The following table gives the density and lattice parameter a for 7 crystals with the fcc structure. Every entry is the result of a PET-MAD-S 1.6 calculation performed with UPET 0.3.1.

```
crystal  density (g/cm³)  a (Å)
W                 18.903   4.01
Au                18.356   4.15
Ta                16.127   4.21
Pb                11.003   5.00
Ac                 8.293   5.67
Sn                 7.251   4.77
La                 6.369   5.25
```

The largest lattice parameter a in the table belongs to Ac and the smallest to W. There is a tendency, though not a strict one, for the lattice parameter a to decrease as the density increases. A counterexample: Pb (density 11.003 g/cm³, lattice parameter a 5.00 Å) and Sn (density 7.251 g/cm³, lattice parameter a 4.77 Å). The density of Pb is higher, yet its lattice parameter a is larger.